We calculated the minimum direct gaps of 11 crystals that contain iodine. The method was revTPSS. The program was VASP 6.6.1. The results are collected in the table below. Keep in mind how the structures were prepared. They were relaxed earlier with PBEsol. Note the mean atomic mass in the table. It depends only on the formula and is not a calculation result.

| crystal | structure | minimum direct gap (eV) | mean atomic mass (u) |
|---|---|---|---|
| AgI | wurtzite | 1.572 | 117 |
| CsSnI2Cl | Pmmm | 1.745 | 108 |
| CsPbIBr2 | Amm2 | 1.714 | 125 |
| RbGeI2Br | Cm | 0.836 | 98 |
| CsPbI2Cl | Pmmm | 2.498 | 126 |
| YBi2IO4 | P4/mmm | 2.044 | 87 |
| CsBaI2Cl | Pmmm | 3.756 | 112 |
| Cd2PI | P3m1 | 0.263 | 96 |
| CsPbI3 | cubic perovskite | 1.352 | 144 |
| CsCu2I3 | Cmcm | 2.423 | 107 |
| Hg3PIO4 | P2_13 | 1.927 | 92 |

Which crystal has the largest minimum direct gap? The answer is CsBaI2Cl, with 3.756 eV. The smallest minimum direct gap is found for Cd2PI, with 0.263 eV. The minimum direct gap does not rise or fall in any clear way with the mean atomic mass. For these crystals, the two seem unrelated. The table contains 3 crystals that contain chlorine. For these, the mean minimum direct gap comes to 2.666 eV. For all others it comes to 1.516 eV.